For 12 films that contain gallium, the band gap, work function, surface energy and density of states near the Fermi level were calculated with PBEsol using VASP, and the results are collected in the table below.

\begin{tabular}{lrrrrrr}
\hline
crystal & crystal structure & film & band gap (eV) & work function (eV) & surface energy (J/m²) & DOS within 0.2 eV of the Fermi level (states/eV per atom) \\
\hline
GaIn2(001) & I4/mmm & 18.9 Å & 0.00 & 4.0 & 0.483 & 0.4 \\
Ga2Pt(110) & antifluorite & 8.4 Å & 0.00 & 4.6 & 1.148 & 0.4 \\
Mn2Ga5(100) & P4/mbm & 4.3 Å & 0.00 & 4.4 & 1.397 & 0.7 \\
AlGa(100) & Cmmm & 18.2 Å & 0.00 & 4.2 & 0.815 & 0.4 \\
AlGaIrRu(110) & P4mm & 8.5 Å & 0.00 & 4.9 & 2.227 & 0.7 \\
GaP(001) & rock salt & 10.2 Å & 0.00 & 4.7 & 0.482 & 0.5 \\
Ti2Ga(10-10) & P6\_3/mmc & 3.9 Å & 0.00 & 4.0 & 2.313 & 2.1 \\
Ga4Ni3(001) & C2/m & 4.6 Å & 0.00 & 4.5 & 1.330 & 0.6 \\
Ga4Ru3(001) & C2/m & 4.8 Å & 0.00 & 4.3 & 1.617 & 1.2 \\
GaNi3(111) & Cu3Au type & 6.1 Å & 0.00 & 4.9 & 1.919 & 1.1 \\
Ga4Pt(110) & Ccce & 10.1 Å & 0.00 & 4.2 & 0.796 & 0.3 \\
Al3Ga2(010) & Immm & 10.3 Å & 0.00 & 4.3 & 0.841 & 0.5 \\
\hline
\end{tabular}

There is a general tendency for the surface energy to be higher where the density of states near the Fermi level is higher, although the pattern is not strict. One departure from the trend involves GaP(001) and Ga2Pt(110). The density of states near the Fermi level is 0.5 states/eV per atom for GaP(001) and 0.4 states/eV per atom for Ga2Pt(110), whereas the surface energy is 0.482 J/m² and 1.148 J/m² respectively, so the surface energy of GaP(001) is lower despite its higher density of states near the Fermi level. In terms of surface energy, Ti2Ga(10-10) (2.313 J/m²) and GaP(001) (0.482 J/m²) mark the two ends of the range.